Overview of change in volume per atom, substitution energy and distance to the site's neighbours for point defects in crystals that contain selenium

You'll find 6 point defects in crystals that contain selenium listed below together with their change in volume per atom, substitution energy and distance to the site's neighbours, each calculated with vdW-DF3-opt1 using Quantum ESPRESSO.

| crystal | crystal structure | defect | change in volume (%) | substitution energy (eV) | mean distance to neighbours (Å) |
|---|---|---|---|---|---|
| PbSe | rock salt | Ru-doped, cell of 54 atoms | -1.96 | 2.873 | 2.582 |
| Bi2SeO2 | I4/mmm | In-doped, cell of 25 atoms | -1.24 | -0.007 | 2.250 |
| ZnHg3Se2S2 | Pmm2 | As-doped, cell of 32 atoms | -0.33 | 1.286 | 2.512 |
| ZnCd6Se3S4 | R3m | As-doped, cell of 42 atoms | 0.53 | 2.376 | 2.578 |
| MgCu2SiSe4 | Pmn2_1 | Ge-doped, cell of 32 atoms | 0.76 | 0.470 | 2.406 |
| TiSe2 | CdI2 type | Te-doped, cell of 27 atoms | 4.04 | 4.185 | 2.712 |

The distance to the site's neighbours ranges from 2.250 Å for In-doped Bi2SeO2 up to 2.712 Å for Te-doped TiSe2. Sorted by distance to the site's neighbours, the crystals stand in precisely the order they take when sorted by substitution energy.